The table below lists the net spin moment per atom and density of states near the Fermi level of 15 films with (100) faces. All values were calculated with r2SCAN in the unnamed plane-wave code. A separate relaxation with PBEsol supplied the crystal structures.

```
crystal,crystal structure,film,net moment per atom (μB),DOS within 0.2 eV of the Fermi level (states/eV per atom)
FeNi(100),C2,8.1 Å,1.79,0.64
Mn3Co3H2F10(100),–,"10 Å, H at the surface",1.30,0.25
Mn2PtRuP2(100),Pmn2_1,7.3 Å,1.20,0.56
MnP(100),–,"10 Å, P at the surface",1.11,0.49
CaMnBi2(100),P4/nmm,9.0 Å,0.95,0.59
YMn2GeC(100),Cmcm,7.4 Å,0.91,0.50
YMnAl(100),P4/nmm,6.3 Å,0.89,0.75
CoRh2Ru(100),–,"8 Å, Ru at the surface",0.80,1.23
ThFe2Si2(100),I4/mmm,6.0 Å,0.73,0.71
Ni5Pd(100),–,"8 Å, Ni at the surface",0.71,1.02
LaYMn2As2(100),–,"8 Å, Y at the surface",0.71,0.86
Co2Si(100),Pnma,9.6 Å,0.67,0.68
ThFe2SiC(100),Cmcm,7.7 Å,0.39,0.63
CsCuBrCl2(100),Cmcm,14.5 Å,0.20,0.38
Th2CoN3(100),Immm,7.0 Å,0.19,0.25
```

Among these crystals, FeNi(100) reaches the largest net spin moment per atom. The crystal with the smallest net spin moment per atom is Th2CoN3(100). The net spin moment per atom and the density of states near the Fermi level show no clear relation in this table.